Calculated quantities: distance to the site's neighbours and substitution energy. Set: 18 point defects in crystals that contain oxygen. Method: PET-OMAD-S+D3(BJ). Program: UPET.

| crystal | crystal structure | defect | mean distance to neighbours (Å) | substitution energy (eV) |
|---|---|---|---|---|
| AlGa3O6 | Cm | Sc-doped, cell of 30 atoms | 1.95 | -3.37 |
| SiGe3O8 | Pmmm | Ga-doped, cell of 48 atoms | 1.91 | 0.66 |
| MgZnO2 | R3m | Y-doped, cell of 32 atoms | 2.12 | -0.65 |
| SiO2 | C2/c | Ge-doped, cell of 36 atoms | 1.73 | 3.71 |
| Mg3Zn2O5 | I4/mmm | Bi-doped, cell of 50 atoms | 2.29 | 6.63 |
| ZnGaNO | Pca2_1 | Ti-doped, cell of 32 atoms | 1.90 | -1.72 |
| Y2O3 | P-3m1 | La-doped, cell of 45 atoms | 2.47 | 2.72 |
| SrTiO3 | cubic perovskite | Lu-doped, cell of 40 atoms | 2.07 | 4.13 |
| Sc2CdO4 | R3m | Zn-doped, cell of 28 atoms | 2.00 | -0.74 |
| Ba2TiSnO6 | Amm2 | Zr-doped, cell of 40 atoms | 2.06 | -0.91 |
| SnO2 | I4_1/amd | Bi-doped, cell of 30 atoms | 2.18 | 2.76 |
| Mg5ZnO6 | C2/m | Al-doped, cell of 24 atoms | 1.98 | 1.80 |
| Li2NbBiO6 | R3 | Pb-doped, cell of 70 atoms | 2.18 | 0.92 |
| CaMg3O8 | R-3 | Sr-doped, cell of 48 atoms | 2.42 | -0.10 |
| KNaTa2O6 | P4/mmm | W-doped, cell of 30 atoms | 1.93 | 2.74 |
| K3TaO8 | I-42m | Na-doped, cell of 24 atoms | 2.62 | 0.64 |
| Ta2O5 | C2/c | Cu-doped, cell of 42 atoms | 1.92 | 12.29 |
| HfTiO4 | C2/m | Zr-doped, cell of 36 atoms | 2.06 | 0.37 |

No clear relation between distance to the site's neighbours and substitution energy is seen in this table. Substitution energy ranges from -3.37 eV for Sc-doped AlGa3O6 to 12.29 eV for Cu-doped Ta2O5. The 3 crystals that contain tantalum have a mean substitution energy of 5.22 eV. The others have a mean of 1.08 eV. The energies listed are those of neutral defects, where atoms are exchanged with the pure elements.